Listed below are the calculated density of states near the Fermi level and volume per atom of 14 crystals that contain indium. All values come from PW91 calculations carried out in SIESTA 5.4.2.

| crystal | structure | DOS within 0.2 eV of the Fermi level (states/eV per atom) | volume per atom (Å³) |
|---|---|---|---|
| Ca2LiInO4 | P4/mmm | 0.14 | 13.592 |
| In5Sb4N | R3m | 0.19 | 32.706 |
| In2SN | R-3m | 0.25 | 17.780 |
| InAu2 | P6_3/mmc | 0.28 | 19.604 |
| GaInAsN | R3m | 0.28 | 20.219 |
| Li2In | Cmcm | 0.28 | 18.928 |
| InAg | P4/mmm | 0.35 | 21.398 |
| Sc4AlInRu2 | Pmmm | 0.37 | 18.903 |
| InPd | CsCl type | 0.39 | 18.296 |
| InAu | P4/mmm | 0.40 | 21.768 |
| TaInSe2 | P-6m2 | 0.46 | 24.965 |
| CaIn | CsCl type | 0.49 | 29.214 |
| Sc4AlInIr2 | Pmmm | 0.56 | 19.127 |
| InAg2SbO5 | P4mm | 0.59 | 15.393 |

Within this table, the density of states near the Fermi level and the volume per atom appear to be unrelated. The volume per atom is largest for In5Sb4N, at 32.706 Å³, and smallest for Ca2LiInO4, at 13.592 Å³.